### Crystals of two elements: elastic constant C13 and Debye temperature

We ran SevenNet-l3i5 calculations in SevenNet 0.13.0 for 13 crystals of two elements. The table shows the resulting elastic constant C13 and Debye temperature.

| crystal | C13 (GPa) | elastic Debye temperature (K) |
|---|---|---|
| Hf5Se4 (I4/m) | 61.6 | 221.0 |
| AuPt (R-3m) | 151.0 | 188.6 |
| CoCu (P-3m1) | 139.1 | 368.8 |
| SiGe3 (P-4m2) | 52.8 | 320.1 |
| Co2O3 (R-3c) | 390.5 | 487.5 |
| WN (wurtzite) | 209.5 | 340.2 |
| NiRu5 (P-3m1) | 186.1 | 368.3 |
| AlPd7 (I4/mmm) | 160.2 | 289.9 |
| Cr2Ga (I4/mmm) | 161.1 | 326.1 |
| AlCo2 (P-3m1) | 148.2 | 461.4 |
| Co2Cu3 (R-3m) | 126.3 | 345.5 |
| CoRh (WC type) | 123.4 | 377.0 |
| Fe2Ni (I4/mmm) | 143.2 | 408.3 |

The elastic constant C13 is highest for Co2O3 (390.5 GPa) and lowest for SiGe3 (52.8 GPa). Knowing the elastic constant C13 of a crystal in this table does not help you guess its Debye temperature. Similar elastic constant C13 does not mean similar Debye temperature. AuPt has 151.0 GPa and AlCo2 has 148.2 GPa. But the Debye temperature is 188.6 K for AuPt and 461.4 K for AlCo2.